# Comparing elastic constant C11, elastic constant C44, Poisson's ratio and volume per atom across crystals that contain titanium

Below are 6 crystals that contain titanium. Their elastic constant C11, elastic constant C44, Poisson's ratio and volume per atom come from calculations with PBE, run in VASP.

| crystal | structure | C11 (GPa) | C44 (GPa) | Poisson's ratio | volume per atom (Å³) |
|---|---|---|---|---|---|
| TiAg3 | Cu3Au type | 98.0 | 38 | 0.4137 | 18.0 |
| TiNbC2 | P4/mmm | 542.6 | 185 | 0.2005 | 10.8 |
| PbTiO3 | P4mm | 174.8 | 34 | 0.2505 | 14.1 |
| TiGa3N4 | Pm-3m | 311.0 | 125 | 0.2805 | 10.0 |
| TiTaCo2 | P4/mmm | 312.6 | 77 | 0.3432 | 13.5 |
| Ti2SnPbO6 | R-3 | 188.1 | 20 | 0.3304 | 15.9 |

TiAg3 has the largest volume per atom in the table, 18.0 Å³. At the other end, TiGa3N4 has the smallest volume per atom, 10.0 Å³. The volume per atom and the elastic constant C11 tend to move in opposite directions. A crystal with a larger volume per atom usually has a lower elastic constant C11. The tendency does not hold everywhere. Take TiNbC2 and TiGa3N4. The volume per atom of TiNbC2 is 10.8 Å³ and that of TiGa3N4 is 10.0 Å³, so TiNbC2 has the larger volume per atom. Even so, the elastic constant C11 of TiNbC2 is higher than that of TiGa3N4, 542.6 GPa compared with 311.0 GPa.